## Data set on crystals of space group P6_3/mmc: maximum zone-centre phonon frequency without LO shift, mean nearest-neighbour distance, minimum optical phonon frequency and minimum direct gap

The table below lists the maximum zone-centre phonon frequency without LO shift, mean nearest-neighbour distance, minimum optical phonon frequency and minimum direct gap of 9 crystals of space group P6_3/mmc, as calculated with PBE in VASP 6.6.1.

| crystal | max. phonon at Γ, no LO shift (cm⁻¹) | mean nearest-neighbour distance (Å) | min. optical phonon at Γ (cm⁻¹) | minimum direct gap (eV) |
|---|---|---|---|---|
| CsCdBr3 | 169 | 3.05 | 17 | 2.90 |
| LaAgO2 | 595 | 2.15 | 26 | 2.94 |
| LiCuS | 353 | 2.44 | 38 | 0.80 |
| MgS2 | 493 | 2.27 | 47 | 1.03 |
| CuScO2 | 711 | 1.92 | 53 | 2.38 |
| LiNbS2 | 444 | 2.52 | 57 | 1.57 |
| NaLiS | 430 | 2.59 | 101 | 3.08 |
| CaHCl | 1036 | 2.49 | 105 | 3.73 |
| CaS | 253 | 2.78 | 121 | 3.09 |

The mean nearest-neighbour distances roughly run against the maximum zone-centre phonon frequencies without LO shift, with the smaller mean nearest-neighbour distances found mostly among the crystals of higher maximum zone-centre phonon frequency without LO shift. Compare LiNbS2 and LiCuS: the maximum zone-centre phonon frequency without LO shift is higher for LiNbS2 (444 cm⁻¹ against 353 cm⁻¹), whereas the mean nearest-neighbour distance of LiNbS2 is larger (2.52 Å against 2.44 Å). This does not follow the tendency. Similarly, the results for CaHCl and LaAgO2 do not fit the tendency. With 1036 cm⁻¹ and 595 cm⁻¹, respectively, the maximum zone-centre phonon frequency without LO shift is higher for CaHCl, but the mean nearest-neighbour distance of CaHCl, 2.49 Å, is larger than that of LaAgO2, 2.15 Å.